Here we have 10 crystals of space group P4/nmm, and for each one the table lists the density, Fermi velocity, density of states near the Fermi level and formation energy, all calculated with LDA in CP2K.

| crystal | density (g/cm³) | mean Fermi velocity (×10⁵ m/s) | DOS within 0.2 eV of the Fermi level (states/eV per atom) | formation energy (eV/atom) |
|---|---|---|---|---|
| ZrS | 6.1 | 5.7 | 0.60 | −1.79 |
| ZrAg | 8.7 | 5.2 | 0.54 | −0.18 |
| ZrCu | 7.8 | 5.1 | 0.58 | −0.15 |
| TiAg | 8.0 | 3.8 | 0.48 | −0.11 |
| NiS | 5.0 | 3.4 | 1.06 | −0.44 |
| FeTe | 7.3 | 3.4 | 0.63 | 0.03 |
| NiSe | 7.1 | 3.3 | 0.96 | −0.20 |
| ZrIn | 7.9 | 3.3 | 1.19 | −0.18 |
| FeS | 4.8 | 3.3 | 0.51 | −0.70 |
| CoS | 5.2 | 2.6 | 0.97 | −0.60 |

As a rough rule in this table, a higher density goes along with a higher formation energy, with some exceptions. One exception is ZrAg against FeTe: ZrAg has the higher density (8.7 g/cm³ against 7.3 g/cm³), yet its formation energy is lower, −0.18 eV/atom against 0.03 eV/atom. The 4 crystals that contain sulfur have a mean density of 5.3 g/cm³, and the rest a mean of 7.8 g/cm³.